**Outward shift of the neighbours, defect formation energy and maximum shift of a host atom across point defects in crystals that contain antimony**

Below you'll find outward shift of the neighbours, defect formation energy and maximum shift of a host atom for 8 point defects in crystals that contain antimony. These are calculated values. I used SevenNet with SevenNet-0.

| crystal | crystal structure | defect | mean outward shift of neighbours (Å) | defect formation energy (eV) | max. shift of a host atom (Å) |
|---|---|---|---|---|---|
| AlInSbAs | R3m | As vacancy (next to 3 Al and 1 In), cell of 31 atoms | -0.350 | 2.41 | 1.6 |
| AlGa2SbAs2 | Cm | Ga vacancy (site 2 of 4), cell of 23 atoms | -0.259 | 1.57 | 0.4 |
| Hf2AlPt2Sb | I-42d | Hf-on-Pt antisite, cell of 24 atoms | 0.125 | 4.47 | 0.3 |
| Ga5Sb4As | R3m | Ga vacancy (site 1 of 5), cell of 29 atoms | -0.287 | 1.13 | 0.3 |
| GaIn3Sb3As | Pmm2 | Ga vacancy, cell of 31 atoms | -0.160 | 1.44 | 0.3 |
| Al4Sb2AsP | R3m | Sb-on-Al antisite (next to 1 As and 3 P), cell of 32 atoms | 0.198 | 1.42 | 0.2 |
| Sb | R-3m | Sb vacancy, cell of 31 atoms | 0.160 | 0.93 | 0.2 |
| Th2SbN2 | I4/mmm | Sb vacancy, −2% biaxial strain in the (001) plane, cell of 24 atoms | -0.027 | -0.05 | 0.1 |

Outward shift of the neighbours and maximum shift of a host atom tend to go opposite ways. Where the outward shift of the neighbours is larger, the maximum shift of a host atom is usually smaller. It doesn't hold for every pair. The Sb-on-Al antisite in Al4Sb2AsP has an outward shift of the neighbours of 0.198 Å and the Sb vacancy in Th2SbN2 one of -0.027 Å. Still, the maximum shift of a host atom of the Sb-on-Al antisite in Al4Sb2AsP (0.2 Å) is larger than that of the Sb vacancy in Th2SbN2 (0.1 Å).